The lattice parameter b and maximum zone-centre phonon frequency without LO shift of crystals of space group P2_1/m

For 6 crystals of space group P2_1/m, the lattice parameter b and maximum zone-centre phonon frequency without LO shift were calculated with GFN1-xTB using tblite, and the results are collected in the following table.

| crystal | b (Å) | max. phonon at Γ, no LO shift (cm⁻¹) |
|---|---|---|
| Si3Sn | 4.0001 | 479.13 |
| BeGa2O4 | 3.0360 | 680.95 |
| Si2PbN4 | 3.1050 | 930.19 |
| SiGe | 4.0350 | 429.34 |
| Si2CN4 | 2.7439 | 1098.70 |
| Ge3C | 3.8760 | 565.75 |

A higher maximum zone-centre phonon frequency without LO shift usually goes together with a smaller lattice parameter b in this table. A case that does not fit is that of Si2PbN4 and BeGa2O4. The maximum zone-centre phonon frequency without LO shift is 930.19 cm⁻¹ for Si2PbN4 and 680.95 cm⁻¹ for BeGa2O4, and the lattice parameter b is 3.1050 Å and 3.0360 Å, so the crystal with the higher maximum zone-centre phonon frequency without LO shift here has the larger lattice parameter b. The maximum zone-centre phonon frequency without LO shift ranges from 429.34 cm⁻¹ for SiGe to 1098.70 cm⁻¹ for Si2CN4.